Table of density and lattice parameter c for crystals of space group Imma that contain silicon

This table reports calculated density and lattice parameter c for 6 crystals of space group Imma that contain silicon. The calculations were made with SevenNet-0 in SevenNet.

```
crystal   density (g/cm³)   c (Å)
Ca3SiO              2.581  6.7192
Si2GeN4             4.853  7.9693
CoNiSi4             4.859  7.6269
ZnCdSiO4            5.610  8.9775
Cd2SiO4             6.080  9.3458
WMoSi4              7.944  9.1361
```

Where one crystal has a larger lattice parameter c than another, its density is in most cases higher too. The tendency does not hold for Si2GeN4 and CoNiSi4. The lattice parameter c is 7.9693 Å for Si2GeN4 and 7.6269 Å for CoNiSi4, so it is larger for Si2GeN4, whereas the density of Si2GeN4 (4.853 g/cm³) is lower than that of CoNiSi4 (4.859 g/cm³). The lattice parameter c is largest for Cd2SiO4 and smallest for Ca3SiO, with values of 9.3458 Å and 6.7192 Å.